# Computed electron affinity, mean nearest-neighbour distance and band gap of films with (11-20) faces

This table gives the electron affinity, mean nearest-neighbour distance and band gap of 14 films with (11-20) faces. Every value was computed with LDA using SIESTA 5.4.2.

| crystal | crystal structure | film | electron affinity (eV) | mean nearest-neighbour distance (Å) | band gap (eV) |
|---|---|---|---|---|---|
| Zn2SeS(11-20) | R3m | 4.0 Å | 3.0 | 2.280 | 3.033 |
| Li2S(11-20) | P6_3/mmc | 5.8 Å | 2.1 | 2.299 | 2.952 |
| Zn2TeSe(11-20) | R3m | 4.1 Å | 3.2 | 2.438 | 2.651 |
| ZnSe(11-20) | wurtzite | 7.9 Å | 3.7 | 2.395 | 2.382 |
| Cd2TeSe(11-20) | P3m1 | 6.7 Å | 4.0 | 2.635 | 1.815 |
| Hg2AsI(11-20) | R3m | 6.7 Å | 4.1 | 2.616 | 1.512 |
| ZnSiN2(11-20) | P3m1 | 9.1 Å | 4.0 | 1.755 | 1.252 |
| AlGa2As3(11-20) | – | 8 Å, As at the surface | 4.2 | 2.434 | 1.090 |
| InAs(11-20) | wurtzite | 6.4 Å | 4.3 | 2.616 | 1.005 |
| Ge2TeS(11-20) | R3m | 4.0 Å | 4.1 | 2.536 | 0.876 |
| AlGaAsN(11-20) | P3m1 | 5.3 Å | 4.3 | 2.012 | 0.862 |
| NaSnP(11-20) | P6_3mc | 3.8 Å | 3.1 | 2.582 | 0.683 |
| LiBiO3(11-20) | R-3c | 5.4 Å | 6.8 | 2.016 | 0.304 |
| Zr2AuIrSn2(11-20) | R3m | 4.5 Å | 4.0 | 2.616 | 0.189 |

Among all entries, Cd2TeSe(11-20) shows the largest mean nearest-neighbour distance (2.635 Å) and ZnSiN2(11-20) the smallest (1.755 Å). Between band gap and mean nearest-neighbour distance, the table shows no evident link. Ge2TeS(11-20) and AlGaAsN(11-20) have nearly the same band gap (0.876 eV and 0.862 eV) but clearly different mean nearest-neighbour distance: 2.536 Å against 2.012 Å.